**Table of mean nearest-neighbour distance and formation energy for crystals of space group I-42m**

The table below gives the mean nearest-neighbour distance and formation energy of 8 crystals of space group I-42m, calculated with SevenNet-l3i5 in SevenNet 0.13.0. The mean atomic mass is not a calculated result but follows from the formula. These results say nothing about whether each crystal can be synthesised, and some of the structures exist only in theory.

| crystal | mean atomic mass (u) | mean nearest-neighbour distance (Å) | formation energy (eV/atom) |
|---|---|---|---|
| BaTiAl2O6 | 33.52 | 1.96 | -2.689 |
| LuYAl2O6 | 41.38 | 1.97 | -3.268 |
| LaLuAl2O6 | 46.38 | 2.00 | -3.281 |
| LaLuGa2O6 | 54.93 | 2.06 | -2.624 |
| SrCaHf2O6 | 58.07 | 2.18 | -3.370 |
| LaLuIn2O6 | 63.95 | 2.18 | -2.322 |
| Hf3TiS8 | 69.98 | 2.47 | -1.260 |
| BaAg2GeSe4 | 92.70 | 2.60 | -0.729 |

The largest mean nearest-neighbour distance in the table belongs to BaAg2GeSe4, at 2.60 Å, and the smallest to BaTiAl2O6, at 1.96 Å. Crystals with a higher mean atomic mass tend to have a larger mean nearest-neighbour distance as well. Replacing one element by the next in its group raises the mean nearest-neighbour distance each time: LaLuAl2O6 2.00 Å, LaLuGa2O6 2.06 Å, LaLuIn2O6 2.18 Å.